## Debye temperature, band gap and longitudinal speed of sound, crystals that contain silicon

The table lists Debye temperature, band gap and longitudinal speed of sound for 10 crystals that contain silicon, calculated with optB88-vdW in SIESTA 5.4.2. Mean atomic mass is not a calculated result. It follows from the formula.

| crystal | elastic Debye temperature (K) | band gap (eV) | longitudinal speed of sound (km/s) | mean atomic mass (u) |
|---|---|---|---|---|
| SiO2 (P4_2/mnm) | 1121.4 | 4.909 | 11.338 | 20.03 |
| ZnSiN2 (R-3m) | 727.2 | 2.218 | 8.108 | 30.37 |
| Mg4SiSnO8 (F-43m) | 663.5 | 2.867 | 7.915 | 26.57 |
| Mg2Si (antifluorite) | 582.0 | 0.366 | 7.898 | 25.56 |
| Si2CO6 (C2) | 674.4 | 6.123 | 7.582 | 18.24 |
| CoSi2 (fluorite) | 505.9 | 0.000 | 7.057 | 38.37 |
| Mg4SiPbO8 (F-43m) | 549.7 | 1.407 | 6.765 | 32.89 |
| NiSi (Pmmn) | 437.7 | 0.000 | 6.049 | 43.39 |
| SiGe2Sn (P-4m2) | 315.4 | 0.000 | 4.785 | 73.01 |
| PtSi (P4/nmm) | 317.4 | 0.000 | 4.540 | 111.58 |

SiO2 has the highest longitudinal speed of sound at 11.338 km/s. PtSi has the lowest longitudinal speed of sound at 4.540 km/s. Debye temperature tends to be higher where longitudinal speed of sound is higher.

One exception: the longitudinal speed of sound of Mg4SiSnO8 is higher than that of Si2CO6, 7.915 km/s against 7.582 km/s, yet its Debye temperature, 663.5 K, is lower than 674.4 K. For the 4 crystals that contain oxygen, mean longitudinal speed of sound is 8.400 km/s. For all others it is 6.406 km/s.